## The band gap and effective electron mass of crystals that contain lead

We calculated the band gap and effective electron mass of 11 crystals that contain lead using r2SCAN as implemented in GPAW 26.7.0. The table below collects the values. The column of mean atomic masses derived from the formulas, not from the calculations.

```
crystal             structure  mean atomic mass (u)  band gap (eV)  electron mass (mₑ)
CaZr2PbO6                Pmm2                  52.6           3.75               0.853
BaZr2PbO6              P4/mmm                  62.3           3.81               0.854
Sr2TiPbO6               Fm-3m                  52.6           2.39               0.380
LaTiAlPbO6              F-43m                  51.7           2.89               1.521
BaPbO3                   Imma                  78.5           0.32               0.530
ScTaPb2O6                Pmm2                  73.6           2.92               0.341
Na2PbO2                  C2/c                  57.0           2.21               0.696
RbPbCl3      cubic perovskite                  79.8           2.38               0.278
PbH2                 P4_12_12                  69.7           1.68               0.418
ZnPbS2                  P-4m2                  84.2           0.85               0.356
Ba4Ti5PbO15            P4/mmm                  49.4           2.18               0.660
```

- Broadly, the crystals with the higher mean atomic masses were those with the smaller effective electron masses.
- The tendency did not hold for BaZr2PbO6 and Ba4Ti5PbO15. Although BaZr2PbO6 had the higher mean atomic mass, 62.3 u against 49.4 u, its effective electron mass was larger (0.854 mₑ against 0.660 mₑ).
- A similar departure appeared when BaPbO3 was set beside Sr2TiPbO6. Although the mean atomic mass of BaPbO3 was higher, at 78.5 u to 52.6 u, its effective electron mass was larger, at 0.530 mₑ against 0.380 mₑ.
- Sr2TiPbO6 and LaTiAlPbO6 had nearly the same mean atomic mass, 52.6 u and 51.7 u, but clearly different effective electron masses: 0.380 mₑ and 1.521 mₑ.

It should be kept in mind that such calculations could not settle whether all of these crystals were makeable, as some existed only on paper.